# Calculated density and volume per atom of crystals that contain zinc

For 14 crystals that contain zinc, the density and volume per atom were calculated with MACE-MPA-0, using MACE 0.3.16, and the results are collected in the table. The column of mean atomic mass comes from the formula, not from the calculations.

```json
[
  {"crystal": "MgZnHgSe3", "structure": "Cm", "density (g/cm³)": 5.379, "mean atomic mass (u)": 88, "volume per atom (Å³)": 27.1},
  {"crystal": "MgZn4CdSe6", "structure": "C2", "density (g/cm³)": 4.776, "mean atomic mass (u)": 73, "volume per atom (Å³)": 25.3},
  {"crystal": "Zn2BeO3", "structure": "Imm2", "density (g/cm³)": 5.023, "mean atomic mass (u)": 31, "volume per atom (Å³)": 10.3},
  {"crystal": "Mg3ZnO4", "structure": "Cm", "density (g/cm³)": 3.687, "mean atomic mass (u)": 25, "volume per atom (Å³)": 11.4},
  {"crystal": "TiZn2Ni", "structure": "Heusler", "density (g/cm³)": 7.294, "mean atomic mass (u)": 59, "volume per atom (Å³)": 13.5},
  {"crystal": "Zn2SO", "structure": "P3m1", "density (g/cm³)": 4.657, "mean atomic mass (u)": 45, "volume per atom (Å³)": 15.9},
  {"crystal": "Zn4SO3", "structure": "P-43m", "density (g/cm³)": 5.069, "mean atomic mass (u)": 43, "volume per atom (Å³)": 14.0},
  {"crystal": "Mg3ZnO4", "structure": "P-6m2", "density (g/cm³)": 3.687, "mean atomic mass (u)": 25, "volume per atom (Å³)": 11.4},
  {"crystal": "MgZn3Hg2Se6", "structure": "P1", "density (g/cm³)": 5.724, "mean atomic mass (u)": 91, "volume per atom (Å³)": 26.5},
  {"crystal": "Zn3Cd2O5", "structure": "Imm2", "density (g/cm³)": 5.926, "mean atomic mass (u)": 50, "volume per atom (Å³)": 14.0},
  {"crystal": "TiZn2", "structure": "P6_3/mmc", "density (g/cm³)": 6.535, "mean atomic mass (u)": 60, "volume per atom (Å³)": 15.1},
  {"crystal": "Li6ZnO4", "structure": "P4_2/nmc", "density (g/cm³)": 2.764, "mean atomic mass (u)": 16, "volume per atom (Å³)": 9.3},
  {"crystal": "Zn3CdSe4", "structure": "P-43m", "density (g/cm³)": 5.131, "mean atomic mass (u)": 78, "volume per atom (Å³)": 25.3},
  {"crystal": "Mg5ZnO6", "structure": "Amm2", "density (g/cm³)": 3.453, "mean atomic mass (u)": 24, "volume per atom (Å³)": 11.3}
]
```

In most pairs of crystals, the one with the larger volume per atom also has the higher mean atomic mass. The volume per atom of Zn2SO is larger than that of TiZn2Ni, 15.9 Å³ compared with 13.5 Å³, and still its mean atomic mass is lower: 45 u for Zn2SO, 59 u for TiZn2Ni. For the 4 crystals that contain selenium, the volume per atom averages 26.1 Å³. The others average 12.6 Å³. In the volume per atom column, the top value is found for MgZnHgSe3 and the bottom value for Li6ZnO4, 27.1 Å³ and 9.3 Å³ respectively.